### Computed values of maximum zone-centre phonon frequency without LO shift, volume per atom and density of states near the Fermi level for crystals of space group P6_3/mmc that contain carbon

For 9 crystals of space group P6_3/mmc that contain carbon, the maximum zone-centre phonon frequency without LO shift, volume per atom and density of states near the Fermi level given below were calculated with PBE, using the unnamed plane-wave code.

\begin{tabular}{lrrr}
\hline
crystal & max. phonon at Γ, no LO shift (cm⁻¹) & volume per atom (Å³) & DOS within 0.2 eV of the Fermi level (states/eV per atom) \\
\hline
Ta3C2 & 631 & 13.41 & 0.60 \\
Ti2SnC & 603 & 15.06 & 0.48 \\
TaC & 694 & 13.18 & 0.45 \\
Nb2SnC & 625 & 16.06 & 0.44 \\
Nb2AlC & 632 & 14.67 & 0.41 \\
Zr2SnC & 548 & 18.16 & 0.40 \\
Hf2SnC & 576 & 17.54 & 0.37 \\
Ti2AlC & 641 & 13.98 & 0.35 \\
Zr3C2 & 586 & 15.91 & 0.22 \\
\hline
\end{tabular}

- The table shows a tendency for the volume per atom and the maximum zone-centre phonon frequency without LO shift to vary in opposite directions.
- Although Nb2SnC has a larger volume per atom than Ti2SnC (16.06 Å³ and 15.06 Å³), its maximum zone-centre phonon frequency without LO shift of 625 cm⁻¹ is higher than the 603 cm⁻¹ of Ti2SnC.
- Among the crystals, the 4 that contain tin average 16.70 Å³ in volume per atom, against 14.23 Å³ for the remainder.
- Along Ti2SnC 15.06 Å³, Zr2SnC 18.16 Å³, Hf2SnC 17.54 Å³, one element descends its group, and the volume per atom rises at some steps and falls at others.